Using SCAN in VASP, we calculated the Fermi velocity and density of states near the Fermi level of 7 crystals of space group Fm-3m, and the results are collected in the table below. The mean atomic mass in the table is not a calculated result, but follows directly from each formula.

| crystal | mean Fermi velocity (×10⁵ m/s) | mean atomic mass (u) | DOS within 0.2 eV of the Fermi level (states/eV per atom) |
|---|---|---|---|
| Ag3Au | 12.993 | 130 | 0.26 |
| Ag3Sn | 11.929 | 111 | 0.22 |
| Pd3Sn | 8.862 | 109 | 0.40 |
| Ni3Sn | 4.887 | 74 | 0.67 |
| GaFe3 | 2.760 | 59 | 0.99 |
| Fe3Si | 4.017 | 49 | 0.72 |
| AlFe3 | 2.869 | 49 | 0.99 |

The Fermi velocity and the density of states near the Fermi level pull in opposite directions for most of these crystals, a higher Fermi velocity generally coming with a lower density of states near the Fermi level. The trend is not without exceptions. The Fermi velocity of Ag3Au is higher than that of Ag3Sn, 12.993 ×10⁵ m/s compared with 11.929 ×10⁵ m/s, but the density of states near the Fermi level of Ag3Au is higher: 0.26 states/eV per atom against 0.22 states/eV per atom. Among the 3 crystals that contain iron, the mean density of states near the Fermi level comes to 0.90 states/eV per atom, whereas the other crystals average 0.39 states/eV per atom.